Niobium-doped crystals and their calculated change in volume per atom, density of states near the Fermi level and distance to the site's neighbours

We collect here the change in volume per atom, density of states near the Fermi level and distance to the site's neighbours of 13 niobium-doped crystals. Each value was computed with r2SCAN using VASP.

```
crystal    crystal structure                      defect  change in volume (%)  DOS within 0.4 eV of the Fermi level (states/eV per atom)  mean distance to neighbours (Å)
Ta15W                  Pm-3m  Nb-doped, cell of 32 atoms                 -0.02                                                      1.207                            2.885
HfTiN2                P4/mmm  Nb-doped, cell of 32 atoms                 -0.45                                                      0.385                            2.221
TiMoC2                  R-3m  Nb-doped, cell of 28 atoms                  0.75                                                      0.327                            2.192
ReW2O9                  Cmmm  Nb-doped, cell of 24 atoms                  1.49                                                      0.095                            1.979
Ti5Si3              P6_3/mcm  Nb-doped, cell of 32 atoms                  0.50                                                      0.635                            2.633
TaCo6W                P4/mmm  Nb-doped, cell of 32 atoms                  0.41                                                      0.776                            2.541
TiSi                    Cmmm  Nb-doped, cell of 32 atoms                  0.60                                                      0.551                            2.774
Re3MoO12                Pmmm  Nb-doped, cell of 32 atoms                  1.78                                                      0.166                            1.960
TiMoN2              P6_3/mmc  Nb-doped, cell of 32 atoms                  0.63                                                      0.424                            2.167
Hf4C3N                 Pm-3m  Nb-doped, cell of 32 atoms                 -0.71                                                      0.188                            2.273
Hf2WMoO10                 Cm  Nb-doped, cell of 28 atoms                 -0.36                                                      0.053                            2.009
PtWMo2                  Amm2  Nb-doped, cell of 32 atoms                  0.48                                                      0.798                            2.840
Ir                       fcc  Nb-doped, cell of 36 atoms                  0.52                                                      0.894                            2.731
```

At 1.207 states/eV per atom, the density of states near the Fermi level of Nb-doped Ta15W is the highest in the set. At 0.053 states/eV per atom, that of Nb-doped Hf2WMoO10 is the lowest. Where the density of states near the Fermi level is higher, the distance to the site's neighbours is usually larger as well. One exception concerns Nb-doped TiMoN2 and Nb-doped Hf4C3N. Of the two, Nb-doped TiMoN2 has the higher density of states near the Fermi level, at 0.424 states/eV per atom compared with 0.188 states/eV per atom. Its distance to the site's neighbours of 2.167 Å is nevertheless smaller than the 2.273 Å found for Nb-doped Hf4C3N. The comparison of Nb-doped TaCo6W with Nb-doped TiSi gives a further counterexample. Although Nb-doped TaCo6W has a higher density of states near the Fermi level than Nb-doped TiSi (0.776 states/eV per atom against 0.551 states/eV per atom), its distance to the site's neighbours is smaller (2.541 Å against 2.774 Å). A mean density of states near the Fermi level of 0.105 states/eV per atom is found for the 3 crystals that contain oxygen. The other crystals give a mean of 0.619 states/eV per atom.